For 10 crystals of the Cu3Au type we calculated lattice parameter a, maximum zone-centre phonon frequency without LO shift and elastic constant C44 with EAM, using LAMMPS, and collected the results in the table.

```
crystal   a (Å)  max. phonon at Γ, no LO shift (cm⁻¹)  C44 (GPa)
Au3Pb    4.3136                                   115       28.4
AlPd3    3.9286                                   277       59.7
NiAg3    3.9880                                   193       60.1
FeAu3    3.9584                                   181       65.7
FeAg3    3.9999                                   205       65.7
FeCu3    3.6269                                   273       72.6
Co3Au    3.6951                                   249       80.6
Pd3Pt    3.8821                                   211       83.4
Co3Pt    3.6201                                   278       87.6
Ni3Cu    3.5436                                   310      118.3
```

The maximum zone-centre phonon frequency without LO shift and the lattice parameter a tend to move in opposite directions: a higher maximum zone-centre phonon frequency without LO shift usually comes with a smaller lattice parameter a. The tendency does not hold for AlPd3 and Co3Au. The maximum zone-centre phonon frequency without LO shift of AlPd3 is higher, at 277 cm⁻¹ against 249 cm⁻¹, but its lattice parameter a is larger: 3.9286 Å against 3.6951 Å. The 3 crystals that contain gold have a mean maximum zone-centre phonon frequency without LO shift of 182 cm⁻¹. The others average 250 cm⁻¹.